# Calculated volume per atom, density and density of states near the Fermi level, crystals that contain vanadium

The table lists volume per atom, density and density of states near the Fermi level for 13 crystals that contain vanadium. We compute all values with PBEsol in GPAW.

| crystal | structure | volume per atom (Å³) | density (g/cm³) | DOS within 0.2 eV of the Fermi level (states/eV per atom) |
|---|---|---|---|---|
| VO2F | P4/mmm | 12.54 | 3.4 | 0.297 |
| ScVSi2 | Pmc2_1 | 15.02 | 4.2 | 0.347 |
| TiVAl2 | P4/mmm | 14.86 | 4.3 | 0.775 |
| VWMoSi6 | Fmm2 | 13.14 | 7.0 | 0.332 |
| V2GeSnH2 | Pmm2 | 11.36 | 7.2 | 0.510 |
| VMoN2 | P6_3/mmc | 9.09 | 8.0 | 0.302 |
| TiTaVGe3 | Imm2 | 16.59 | 8.3 | 0.794 |
| TaVBe2C2 | P-6m2 | 8.55 | 8.9 | 0.467 |
| TaVSiC | R3m | 12.68 | 8.9 | 0.895 |
| TaNbV4 | F-43m | 14.73 | 9.0 | 1.540 |
| HfV2Co2 | I4/mmm | 14.18 | 9.3 | 0.824 |
| VWN2 | Pmm2 | 9.28 | 11.8 | 0.463 |
| Hf2VRh | P4/mmm | 16.98 | 12.5 | 1.055 |

The table shows the density mostly following the density of states near the Fermi level: higher density of states near the Fermi level, higher density. TiTaVGe3 and VWN2 do not fit the tendency. With the higher density of states near the Fermi level (0.794 states/eV per atom against 0.463 states/eV per atom), TiTaVGe3 still has the lower density (8.3 g/cm³ against 11.8 g/cm³). VO2F and VMoN2 have nearly the same density of states near the Fermi level (0.297 states/eV per atom and 0.302 states/eV per atom), but their density differs clearly: 3.4 g/cm³ against 8.0 g/cm³.